**Crystals that contain iron: formation energy and maximum atomic spin moment**

The table lists the formation energy and maximum atomic spin moment of 9 crystals that contain iron, calculated with PBE in VASP. The mean atomic mass does not come from the calculations. It follows from the formula. Such calculations leave open whether all these crystals can be made, and several of them exist only as calculated structures.

| crystal | formation energy (eV/atom) | mean atomic mass (u) | max. spin moment of an atom (μB) |
|---|---|---|---|
| Sc2Nb2Fe4Si7 (I4/mmm) | -0.67 | 46.4 | 0.9 |
| ZrAl8Fe4 (I4/mmm) | -0.43 | 40.8 | 1.3 |
| TiTaFe6 (P6_3/mmc) | -0.05 | 70.5 | 2.0 |
| VFe2NiP2 (Pmc2_1) | -0.42 | 47.2 | 2.4 |
| Ca3Fe3Sb4 (Fdd2) | -0.27 | 77.5 | 2.5 |
| Fe3Se2S (P6_3/mmc) | -0.12 | 59.6 | 2.7 |
| FeCoNiPd (Pmm2) | -0.03 | 70.0 | 3.0 |
| K3Fe2Cl7 (I4/mmm) | -1.33 | 39.8 | 3.5 |
| MnFeS2O8 (Amm2) | -1.34 | 25.2 | 4.5 |

The table shows a tendency for the mean atomic mass to increase with the formation energy. FeCoNiPd and Ca3Fe3Sb4 go against this tendency: FeCoNiPd has the higher formation energy (-0.03 eV/atom against -0.27 eV/atom), yet its mean atomic mass is lower (70.0 u against 77.5 u).